In the following table, 13 elemental crystals are compared by their density of states near the Fermi level and Fermi velocity. These values come from calculations with RPBE in Elk 10.4.9. For the relaxation of the crystal structures, PBE was used, a different method from the one behind these values.

| crystal | DOS within 0.2 eV of the Fermi level (states/eV per atom) | mean Fermi velocity (×10⁵ m/s) |
|---|---|---|
| Zn (P6/mmm) | 0.319 | 12.82 |
| Ti (bcc) | 2.306 | 2.95 |
| Cu (fcc) | 0.310 | 10.72 |
| Pd (fcc) | 2.239 | 2.79 |
| In (P6/mmm) | 0.513 | 10.97 |
| Na (hcp) | 0.471 | 10.52 |
| Co (fcc) | 1.171 | 3.74 |
| Ru (fcc) | 1.116 | 6.66 |
| Au (bcc) | 0.292 | 13.78 |
| Pt (fcc) | 1.896 | 4.08 |
| In (bcc) | 0.485 | 14.25 |
| Ta (bcc) | 1.345 | 5.87 |
| Cd (P6/mmm) | 0.415 | 12.80 |

The density of states near the Fermi level and the Fermi velocity tend to move in opposite directions, so a higher density of states near the Fermi level usually comes with a lower Fermi velocity. An exception is In (bcc): its density of states near the Fermi level is higher than that of Cu (0.485 states/eV per atom against 0.310 states/eV per atom), yet its Fermi velocity is higher (14.25 ×10⁵ m/s against 10.72 ×10⁵ m/s). Another case that does not fit is the comparison of In (P6/mmm) with Na. Here In (P6/mmm) reaches a higher density of states near the Fermi level of 0.513 states/eV per atom, compared with 0.471 states/eV per atom for Na, and yet its Fermi velocity of 10.97 ×10⁵ m/s is higher than the 10.52 ×10⁵ m/s of Na. The highest Fermi velocity is found for In (bcc) and the lowest for Pd, with values of 14.25 ×10⁵ m/s and 2.79 ×10⁵ m/s.